Crystals of space group C2/m and their calculated formation energy, mean nearest-neighbour distance and density

The formation energy, mean nearest-neighbour distance and density of 12 crystals of space group C2/m were calculated with r2SCAN, using GPAW, and are collected in the table.

| crystal | formation energy (eV/atom) | mean nearest-neighbour distance (Å) | density (g/cm³) |
|---|---|---|---|
| HfSi3Se8 | -0.40 | 2.4518 | 5.63 |
| Al4CuRh | -0.44 | 2.6180 | 5.38 |
| HfNbRe2 | -0.16 | 2.7513 | 16.00 |
| Ge7TeSe6 | -0.12 | 2.7686 | 5.80 |
| ZrTiSi4 | -0.58 | 2.5173 | 4.47 |
| Ta2Mo3 | -0.10 | 2.7136 | 13.05 |
| Al2Ni | -0.28 | 2.4806 | 4.69 |
| TiNbRe2 | -0.29 | 2.6991 | 13.66 |
| Sc3In2N5 | -1.24 | 2.2414 | 6.07 |
| ZrNbRe2 | -0.12 | 2.7715 | 13.76 |
| Ta6WB7 | -0.65 | 2.2694 | 13.42 |
| IrTe2 | -0.37 | 2.6323 | 10.31 |

ZrNbRe2 has the largest mean nearest-neighbour distance in the table (2.7715 Å), and Sc3In2N5 the smallest mean nearest-neighbour distance (2.2414 Å). For the majority of entries, a higher formation energy is accompanied by a larger mean nearest-neighbour distance. HfSi3Se8 and ZrTiSi4 depart from this tendency. HfSi3Se8 has the higher formation energy (-0.40 eV/atom against -0.58 eV/atom), yet its mean nearest-neighbour distance (2.4518 Å) is smaller than that of ZrTiSi4 (2.5173 Å). The mean nearest-neighbour distance does not change monotonically along TiNbRe2 2.6991 Å, ZrNbRe2 2.7715 Å, HfNbRe2 2.7513 Å, although only one element is replaced by the next one down its group.